**Crystals of space group P2/m that contain lead: volume per atom, lattice parameter b and formation energy**

The table lists the volume per atom, lattice parameter b and formation energy of 13 crystals of space group P2/m that contain lead, all calculated with PBEsol in GPAW.

| crystal | volume per atom (Å³) | b (Å) | formation energy (eV/atom) |
|---|---|---|---|
| SrZrNbPbO6 | 13.37 | 4.1222 | −2.71 |
| Zn2PbN2 | 14.43 | 3.3114 | 0.50 |
| Sn4Pb2Se3S3 | 25.60 | 4.1696 | −0.47 |
| SnPbPCl | 26.03 | 4.1434 | −0.40 |
| Pb6SeS5 | 26.03 | 4.1919 | −0.55 |
| Pb3SeS2 | 26.50 | 4.2172 | −0.54 |
| Sn2Pb2P2BrCl | 26.69 | 4.1564 | −0.39 |
| Pb8Se5S3 | 27.29 | 4.2580 | −0.53 |
| SnPbPBr | 27.36 | 4.1717 | −0.37 |
| Sn4Pb2Te3Se3 | 29.19 | 4.3564 | −0.38 |
| Pb4Te2SeS | 29.91 | 4.3921 | −0.44 |
| Pb3TeSe2 | 29.94 | 4.3923 | −0.46 |
| BaSrPb4 | 35.14 | 4.8895 | −0.46 |

Where the lattice parameter b is larger, the volume per atom is usually larger too. An exception is Pb6SeS5 against Sn2Pb2P2BrCl: Pb6SeS5 has the larger lattice parameter b of the two (4.1919 Å against 4.1564 Å), yet its volume per atom of 26.03 Å³ is smaller than that of Sn2Pb2P2BrCl (26.69 Å³).